# Computed mean nearest-neighbour distance, density of states near the Fermi level and density for crystals that contain silver

The mean nearest-neighbour distance, density of states near the Fermi level and density shown here for 7 crystals that contain silver come from PBEsol calculations run in VASP 6.6.1. The mean atomic mass isn't a calculated result. It follows directly from the formula.

```
crystal           mean nearest-neighbour distance (Å)  DOS within 0.2 eV of the Fermi level (states/eV per atom)  mean atomic mass (u)  density (g/cm³)
AgIr2W (P4/mmm)                                2.7081                                                      0.790                 169.0            18.57
Ag3Au (Pmmn)                                   2.8447                                                      0.242                 130.1            12.93
CoAg3 (Cmmm)                                   2.6443                                                      0.795                  95.6            10.36
InCuAg2 (P4/mmm)                               2.8027                                                      0.288                  98.5             9.95
In6Ni3Ag (P3m1)                                2.6225                                                      0.255                  97.3             8.81
In2AgSn2 (I4mm)                                3.1001                                                      0.453                 115.0             8.00
TiAg (CsCl type)                               2.7980                                                      0.931                  77.9             7.67
```

Crystals with a higher mean atomic mass tend to have a higher density as well. In2AgSn2 and CoAg3 go against the trend. With 115.0 u against 95.6 u, In2AgSn2 has the higher mean atomic mass, yet its density of 8.00 g/cm³ is lower than the 10.36 g/cm³ of CoAg3. Even with heavier atoms, In2AgSn2 ends up less dense than CoAg3. Each atom of In2AgSn2 takes up 23.86 Å³, while each atom of CoAg3 takes up 15.32 Å³. Density is mean atomic mass divided by volume per atom, and the gap in volume is the larger effect. For the 3 crystals that contain indium, the mean density comes to 8.92 g/cm³. The remaining crystals average 12.38 g/cm³. At 18.57 g/cm³, the density of AgIr2W is the highest density here. The lowest density is that of TiAg, at 7.67 g/cm³.